Table of minimum direct gaps for crystals that contain indium

For 7 crystals that contain indium, minimum direct gaps were computed with PBEsol, using GPAW, and are collected below. The geometries used here come from an earlier relaxation with r2SCAN+D3(BJ). The mean atomic mass follows from the formula alone and is not an output of the runs.

| crystal | mean atomic mass (u) | minimum direct gap (eV) |
|---|---|---|
| GaInS2 (R3m) | 62.2 | 0.9 |
| Ga3In5S8 (P3m1) | 65.0 | 0.9 |
| GaInTeSe (R3m) | 97.8 | 0.4 |
| Ga3In5Te8 (P3m1) | 112.8 | 0.3 |
| Ga2In2Se3S (P3m1) | 79.8 | 0.6 |
| Ga3In5Se8 (P3m1) | 88.4 | 0.4 |
| InS (P6_3/mmc) | 73.4 | 0.7 |

For Ga3In5S8 0.9 eV, Ga3In5Se8 0.4 eV, Ga3In5Te8 0.3 eV, where only one element changes down a group, the minimum direct gap falls steadily. There is a general tendency for a higher mean atomic mass to come with a smaller minimum direct gap. Averaged over the 4 crystals that contain sulfur, the minimum direct gap is 0.8 eV. The remaining crystals average 0.4 eV.